Calculations with PET-OMat-S in UPET give the Poisson's ratio, elastic constant C13, elastic constant C11 and bulk modulus of 11 crystals of space group R-3. The table collects the results.

```json
[
  {"crystal": "TiZnO3", "Poisson's ratio": 0.37, "C13 (GPa)": 102.67, "C11 (GPa)": 305.4, "bulk modulus (GPa)": 168.5},
  {"crystal": "Al10CuMo", "Poisson's ratio": 0.37, "C13 (GPa)": 71.05, "C11 (GPa)": 144.5, "bulk modulus (GPa)": 102.8},
  {"crystal": "La2TiRuO6", "Poisson's ratio": 0.35, "C13 (GPa)": 129.06, "C11 (GPa)": 289.9, "bulk modulus (GPa)": 179.4},
  {"crystal": "LaFe2BiO6", "Poisson's ratio": 0.33, "C13 (GPa)": 74.65, "C11 (GPa)": 208.8, "bulk modulus (GPa)": 120.0},
  {"crystal": "MgCdC2S6", "Poisson's ratio": 0.33, "C13 (GPa)": 32.00, "C11 (GPa)": 90.8, "bulk modulus (GPa)": 46.0},
  {"crystal": "Ba2Zr2Hf3O12", "Poisson's ratio": 0.28, "C13 (GPa)": 72.57, "C11 (GPa)": 261.4, "bulk modulus (GPa)": 122.3},
  {"crystal": "TlMo6Te8", "Poisson's ratio": 0.26, "C13 (GPa)": 14.45, "C11 (GPa)": 66.1, "bulk modulus (GPa)": 38.8},
  {"crystal": "CaLi3MnP3", "Poisson's ratio": 0.25, "C13 (GPa)": 27.19, "C11 (GPa)": 76.1, "bulk modulus (GPa)": 45.4},
  {"crystal": "Li2TaPO6", "Poisson's ratio": 0.22, "C13 (GPa)": 133.99, "C11 (GPa)": 334.7, "bulk modulus (GPa)": 180.8},
  {"crystal": "Li2TaSbO6", "Poisson's ratio": 0.22, "C13 (GPa)": 104.68, "C11 (GPa)": 258.5, "bulk modulus (GPa)": 144.2},
  {"crystal": "Li2TaAsO6", "Poisson's ratio": 0.22, "C13 (GPa)": 115.40, "C11 (GPa)": 293.2, "bulk modulus (GPa)": 160.8}
]
```

No clear connection between the Poisson's ratio and the elastic constant C13 can be seen here. The mean Poisson's ratio is 0.23 among the 4 crystals that contain lithium. It is 0.33 among all other entries.